Calculations with r2SCAN+D3(BJ) in VASP gave the ionisation energy, electron affinity and minimum direct gap of the 10 films that contain arsenic shown below. The structures used here are those obtained by relaxation with PBE.

| crystal | crystal structure | film | ionisation energy (eV) | electron affinity (eV) | minimum direct gap (eV) |
|---|---|---|---|---|---|
| Li3As(11-20) | P6/mmm | 4.5 Å | 3.5 | 2.117 | 1.57 |
| AlIn2AsP2(11-20) | P3m1 | 4.2 Å | 5.7 | 3.579 | 2.30 |
| AlAs(10-10) | wurtzite | 10.5 Å | 5.6 | 3.710 | 2.04 |
| Ga3SbAsP(010) | Cm | 4.1 Å | 5.4 | 3.737 | 1.88 |
| Al2GaAs2N(100) | Imm2 | 7.6 Å | 5.5 | 3.740 | 1.71 |
| In2SbAs(110) | – | 9 Å, Sb at the surface | 4.7 | 3.854 | 0.85 |
| In2AsP(100) | Pmn2_1 | 8.6 Å | 5.3 | 4.000 | 1.31 |
| Al3AsP2(100) | I-4m2 | 7.9 Å | 5.8 | 4.260 | 1.99 |
| BAs(110) | zinc blende | 15.3 Å | 5.3 | 4.732 | 1.76 |
| Al4SbAsP2(11-20) | R3m | 6.1 Å | 5.3 | 5.046 | 0.29 |

The ionisation energy and the minimum direct gap broadly increase together across the table. Compare Al4SbAsP2(11-20) and Li3As(11-20). The ionisation energy is higher for Al4SbAsP2(11-20) (5.3 eV) than for Li3As(11-20) (3.5 eV), while the minimum direct gap is smaller for Al4SbAsP2(11-20) (0.29 eV) than for Li3As(11-20) (1.57 eV). No crystal in the table exceeds the minimum direct gap of AlIn2AsP2(11-20), which is 2.30 eV. None falls below that of Al4SbAsP2(11-20), which is 0.29 eV.